The table we put together listed the change in volume per atom, gap between filled and empty levels, maximum atomic spin moment and distance to the site's neighbours of 6 point defects in crystals that contain gallium, all calculated with PBEsol in VASP.

| crystal | crystal structure | defect | change in volume (%) | gap between filled and empty levels (eV) | max. spin moment of an atom (μB) | mean distance to neighbours (Å) |
|---|---|---|---|---|---|---|
| Al2GaN3 | P3m1 | Hg-doped, cell of 24 atoms | 3.358 | 0.000 | 0.2 | 2.1893 |
| Ba2TaGaO6 | Fm-3m | In-doped, cell of 40 atoms | -0.789 | 0.000 | 0.4 | 2.8195 |
| Al2GaInN4 | P-42m | Si-doped, cell of 32 atoms | 0.131 | 0.000 | 0.2 | 1.7919 |
| AgGaS2 | I-42d | Fe-doped, cell of 32 atoms | -0.494 | 0.165 | 3.4 | 2.2478 |
| GaSb | zinc blende | V-doped, cell of 32 atoms | -0.041 | 0.292 | 1.9 | 2.6310 |
| Al3GaO6 | R3 | Er-doped, cell of 40 atoms | 3.263 | 0.777 | 2.9 | 2.1897 |

On the whole, maximum atomic spin moment and gap between filled and empty levels moved together here. Where the maximum atomic spin moment was larger, the gap between filled and empty levels was mostly larger. One exception was Fe-doped AgGaS2 against V-doped GaSb. Fe-doped AgGaS2 had the larger maximum atomic spin moment (3.4 μB against 1.9 μB), yet its gap between filled and empty levels was smaller, 0.165 eV against 0.292 eV.